# Worked example: volume per atom and minimum direct gap of crystals of four elements

For this exercise we calculated the volume per atom and minimum direct gap of 10 crystals of four elements with r2SCAN, using the unnamed plane-wave code, and collected the results in the table. The mean atomic mass is included for comparison. It is taken from the formula and does not depend on the calculations.

| crystal | structure | volume per atom (Å³) | minimum direct gap (eV) | mean atomic mass (u) |
|---|---|---|---|---|
| Cs3K2AgSb2 | R-3m | 41.85 | 1.83 | 104 |
| SrCuTeF | P4/nmm | 20.68 | 1.85 | 74 |
| Ba2GaIn3O8 | P3 | 18.41 | 2.14 | 58 |
| La2TiFeS6 | Fm-3m | 19.62 | 0.58 | 57 |
| Sc2GaInN4 | P2_1/m | 11.22 | 1.82 | 41 |
| Sr2ZrTiO6 | Pmm2 | 13.27 | 3.34 | 41 |
| ScAlInN3 | P3m1 | 10.76 | 2.19 | 38 |
| ZrTiGe2O6 | I4mm | 13.46 | 3.03 | 38 |
| LaYAl2O6 | R32 | 10.55 | 5.09 | 38 |
| Al2GaB3N6 | P3m1 | 8.33 | 4.22 | 20 |

Of the crystals in the table, Cs3K2AgSb2 has the largest volume per atom, 41.85 Å³, and Al2GaB3N6 has the smallest, 8.33 Å³. Crystals with a larger volume per atom mostly have a higher mean atomic mass as well, although this is a tendency rather than a strict rule. A counterexample is found in ZrTiGe2O6 and Sc2GaInN4: 13.46 Å³ against 11.22 Å³ in volume per atom, so ZrTiGe2O6 has the larger volume per atom, but 38 u against 41 u in mean atomic mass, so its mean atomic mass is lower.